**Density and band gap computed for crystals of space group P-4m2**

For 11 crystals of space group P-4m2, the table gives the density and band gap as calculated in CP2K at the LDA level. No calculation is needed for the mean atomic mass, since the formula determines it.

| crystal | mean atomic mass (u) | density (g/cm³) | band gap (eV) |
|---|---|---|---|
| HgCdTe2 | 142.1 | 6.98 | 0.00 |
| HgCdSe2 | 117.7 | 7.02 | 0.00 |
| AlGaIn2As4 | 78.3 | 5.24 | 0.24 |
| InAgS2 | 71.7 | 5.12 | 0.00 |
| Rb2Ge2Br3Cl3 | 66.2 | 3.82 | 0.16 |
| AlGaIn2N4 | 47.8 | 6.19 | 0.81 |
| Zn2SO | 44.7 | 5.03 | 0.46 |
| InAlN2 | 42.5 | 5.63 | 1.29 |
| MgMn3S4 | 39.7 | 3.36 | 1.02 |
| Si11Ge | 31.8 | 2.68 | 0.46 |
| B2PN | 16.7 | 3.28 | 0.46 |

Of all entries, HgCdSe2 has the highest density (7.02 g/cm³) and Si11Ge the lowest density (2.68 g/cm³). Compared pair by pair, the crystal whose density is higher usually has the higher mean atomic mass too. The tendency does not hold for InAlN2 and Rb2Ge2Br3Cl3. Although InAlN2 has a higher density (5.63 g/cm³ against 3.82 g/cm³), its mean atomic mass of 42.5 u is lower than the 66.2 u of Rb2Ge2Br3Cl3. Although its atoms are heavier, Rb2Ge2Br3Cl3 is the less dense of the two. Its atoms take up more room, 28.758 Å³ per atom against 12.514 Å³ for InAlN2. The same happens with AlGaIn2N4 and AlGaIn2As4: AlGaIn2N4 has the higher density, 6.19 g/cm³ versus 5.24 g/cm³, while its mean atomic mass, 47.8 u, is lower than that of AlGaIn2As4, 78.3 u. AlGaIn2As4 is less dense than AlGaIn2N4 even though its atoms are heavier. The reason is the room its atoms take up, with a volume per atom of 24.801 Å³ against 12.821 Å³. With LDA, volumes tend to come out slightly too small, which makes the densities slightly too high.